**Surface energy and mean nearest-neighbour distance of films with (100) faces**

For 10 films with (100) faces, surface energy and mean nearest-neighbour distance as calculated with PBEsol using GPAW.

| crystal | crystal structure | film | surface energy (J/m²) | mean nearest-neighbour distance (Å) |
|---|---|---|---|---|
| BaAu2Sn2(100) | P4/nmm | 4.8 Å | 0.7 | 2.8288 |
| LiAlBr4(100) | Cmmm | 16.8 Å | 0.4 | 2.4542 |
| TiSiGe(100) | Fdd2 | 6.1 Å | 2.1 | 2.5133 |
| Hf4ZnAu(100) | C2/m | 11.4 Å | 2.8 | 2.8559 |
| AlGa2Bi3(100) | I-4m2 | 4.5 Å | 0.4 | 2.7087 |
| Al5Ag(100) | C2/m | 14.0 Å | 1.0 | 2.8220 |
| KGa2In2(100) | I4/mmm | 11.5 Å | 0.6 | 2.8461 |
| TiGa3(100) | I4/mmm | 3.8 Å | 1.6 | 2.6019 |
| HfTiO4(100) | Pmn2_1 | 3.9 Å | 0.5 | 1.8381 |
| Cs3I2Br(100) | Cmmm | 15.7 Å | 0.1 | 3.7612 |

Here, knowing mean nearest-neighbour distance says little about surface energy.